The table lists the maximum gap near the Fermi level and change in volume per atom of 9 point defects in crystals that contain bismuth. All values were calculated with r2SCAN in the unnamed plane-wave code.

| crystal | crystal structure | defect | max. gap near the Fermi level (eV) | change in volume (%) |
|---|---|---|---|---|
| Ca2NbBiO6 | Amm2 | W-doped, cell of 40 atoms | 2.10 | −0.933 |
| Sr2ScBiO6 | R-3 | Lu-doped, cell of 40 atoms | 1.96 | 0.707 |
| Bi2SeO2 | I4/mmm | 10% Ga | 0.96 | −0.604 |
| Al4Bi2O9 | Pbam | Zn-doped, cell of 30 atoms | 3.17 | 2.109 |
| Bi2SiO5 | Cmc2_1 | Se-doped, cell of 32 atoms | 2.81 | 6.797 |
| BaBiO3 | R-3 | Ge-doped, cell of 30 atoms | 0.91 | −4.891 |
| InAg2BiS4 | Pmn2_1 | Sn-doped, cell of 32 atoms | 0.71 | 0.592 |
| BiPO5 | Cc | Ge-doped, cell of 42 atoms | 1.69 | −1.702 |
| InBiO3 | R3c | Tl-doped, cell of 40 atoms | 2.95 | 0.959 |

Of all entries, Zn-doped Al4Bi2O9 has the largest maximum gap near the Fermi level: 3.17 eV. At the other end is Sn-doped InAg2BiS4, with 0.71 eV. The change in volume per atom and the maximum gap near the Fermi level tend to rise together. A larger change in volume per atom usually comes with a larger maximum gap near the Fermi level. An exception: Sn-doped InAg2BiS4 has a larger change in volume per atom than Ge-doped BiPO5 (0.592 % against −1.702 %). Its maximum gap near the Fermi level is smaller all the same (0.71 eV against 1.69 eV).